**The volume per atom and maximum atomic spin moment of crystals of space group Pmmm**

The table below lists the volume per atom and maximum atomic spin moment of 9 crystals of space group Pmmm. All values were calculated with PBE in VASP 6.6.1.

| crystal | volume per atom (Å³) | max. spin moment of an atom (μB) |
|---|---|---|
| Ti4Al7Co | 15.42 | 1.02 |
| FePd3 | 14.67 | 3.19 |
| TiAlCoPt | 14.08 | 0.90 |
| LaYNi10 | 13.87 | 0.38 |
| Mn2Al4NiAg | 13.66 | 2.23 |
| Mn2ZnAl4Ni | 13.35 | 2.43 |
| TiCoCu2 | 12.51 | 0.62 |
| MnFe2Co2Ni7 | 11.19 | 3.20 |
| TiIrRu2O8 | 10.78 | 0.10 |

If you compare the maximum atomic spin moment with the volume per atom, no clear pattern shows up in this table. FePd3 and MnFe2Co2Ni7 have nearly the same maximum atomic spin moment (3.19 μB and 3.20 μB), but clearly different values of the volume per atom: 14.67 Å³ and 11.19 Å³.